Table of change in volume per atom and distance to the site's neighbours for point defects in crystals that contain carbon

The following table collects the calculated change in volume per atom and distance to the site's neighbours of 14 point defects in crystals that contain carbon. The calculations were carried out in UPET 0.3.1 at the PET-MAD-S 1.6 level.

| crystal | crystal structure | defect | change in volume (%) | mean distance to neighbours (Å) |
|---|---|---|---|---|
| Nb2AsC | P6_3/mmc | B-doped, cell of 32 atoms | 0.326 | 2.252 |
| SiC | Cm | Al-doped, cell of 30 atoms | 1.234 | 1.970 |
| Ti3CN2 | P-3m1 | 12.5% P | 4.250 | 2.292 |
| Hf3TiC4 | Pm-3m | Si-doped, cell of 32 atoms | 2.957 | 2.458 |
| Si4SnC5 | R3m | N-doped, cell of 40 atoms | −0.218 | 1.941 |
| TiTaC2 | R-3m | B-doped, cell of 28 atoms | 0.679 | 2.226 |
| VC | rock salt | S-doped, cell of 32 atoms | 4.177 | 2.307 |
| Hf2Ti3CN4 | R-3m | Nb-doped, cell of 40 atoms | 0.485 | 2.205 |
| Zr3Ta2C5 | R-3m | Ti-doped, cell of 30 atoms | −1.467 | 2.263 |
| Si2GeC | R3m | B-doped, cell of 28 atoms | 1.015 | 2.070 |
| NbMo3C2N2 | P3m1 | S-doped, +1.2% biaxial strain in the (0001) plane, cell of 32 atoms | 1.260 | 2.370 |
| Hf2CN | R-3m | 12.5% P | 2.643 | 2.425 |
| HfNbAlC | P-3m1 | Ga-doped, cell of 32 atoms | −0.111 | 3.048 |
| Nb2Si3C5 | Imm2 | 20% B | 3.227 | 2.101 |

With respect to the change in volume per atom, the extremes are Ti3CN2 with 12.5% P at 4.250 % and Ti-doped Zr3Ta2C5 at −1.467 %. Within this table, the distance to the site's neighbours and the change in volume per atom show no clear relation. With almost equal distance to the site's neighbours, at 2.307 Å for S-doped VC and 2.263 Å for Ti-doped Zr3Ta2C5, the two crystals differ distinctly in change in volume per atom, at 4.177 % and −1.467 % respectively.